Band gaps across a set of crystals of space group P312

PySCF 2.15.1 was used with PBE to calculate band gaps. The calculations cover 9 crystals of space group P312. The table below gives the results. Mean atomic masses are taken from the chemical formulas. They are not outputs of the calculations.

```
crystal    mean atomic mass (u)  band gap (eV)
Al7Pt3WMo                 87.83            0.0
Al7Ir3WMo                 87.11            0.0
PbSbAsO6                  55.54            1.8
MoGePbO6                  52.42            0.6
Al10WMo                   45.80            0.0
KAuSeO6                   45.67            1.4
BaMoGeO6                  44.66            1.6
SrMoGeO6                  39.13            1.9
CaMoGeO6                  33.85            1.9
```

Consider the 6 crystals that contain oxygen. Their band gap averages 1.5 eV. The remaining crystals average 0.0 eV. Crystals with a larger band gap mostly have a lower mean atomic mass. The tendency does not hold for every pair. For PbSbAsO6, the band gap is larger than for Al10WMo (1.8 eV and 0.0 eV), but the mean atomic mass is higher (55.54 u and 45.80 u).

Some of the crystals listed exist only on paper. These calculations cannot show whether all of them can be made.